### Calculated volumes per atom for crystals of the WC type

6 crystals of the WC type with their volumes per atom, calculated with BLYP+D4 in VASP 6.6.1. The mean atomic mass is not calculated but taken from the formula.

| crystal | volume per atom (Å³) | mean atomic mass (u) |
|---|---|---|
| FeO | 9.79 | 35.9 |
| GaN | 10.06 | 41.9 |
| AlSn | 25.03 | 72.8 |
| TaN | 11.03 | 97.5 |
| WC | 10.56 | 97.9 |
| PbS | 27.28 | 119.6 |

On the whole, the larger the volume per atom, the higher the mean atomic mass. An exception is AlSn: its volume per atom is larger than that of WC (25.03 Å³ against 10.56 Å³), yet its mean atomic mass is lower (72.8 u against 97.9 u). The largest volume per atom belongs to PbS at 27.28 Å³, the smallest volume per atom to FeO at 9.79 Å³.